**Calculated effective hole mass and formation energy for crystals that contain arsenic**

Below are effective hole mass and formation energy of 9 crystals that contain arsenic. All values were calculated with PBE using Quantum ESPRESSO 7.5.

```
crystal                hole mass (mₑ)  formation energy (eV/atom)
Al4SbAs2P (R3m)                 0.259                      −0.402
ZrCoAs (half-Heusler)           1.233                      −0.851
NaBeAs (half-Heusler)           0.213                      −0.087
ScPb2AsO6 (Fm-3m)               0.555                      −1.724
CoAsP (P2_1)                    0.623                      −0.392
Ga2In4AsP5 (Pm)                 0.091                      −0.277
SiAs2O5 (Cmc2_1)                2.593                      −1.655
AlGa2As3 (P3m1)                 0.093                      −0.394
Al7SbAs3P3 (P1)                 0.334                      −0.489
```

Crystals with a higher formation energy mostly have a smaller effective hole mass. Counterexample: ZrCoAs, formation energy −0.851 eV/atom, effective hole mass 1.233 mₑ, against ScPb2AsO6, formation energy −1.724 eV/atom, effective hole mass 0.555 mₑ. The formation energy is higher for ZrCoAs, the effective hole mass larger. NaBeAs has the highest formation energy in the table, −0.087 eV/atom, and ScPb2AsO6 the lowest, −1.724 eV/atom.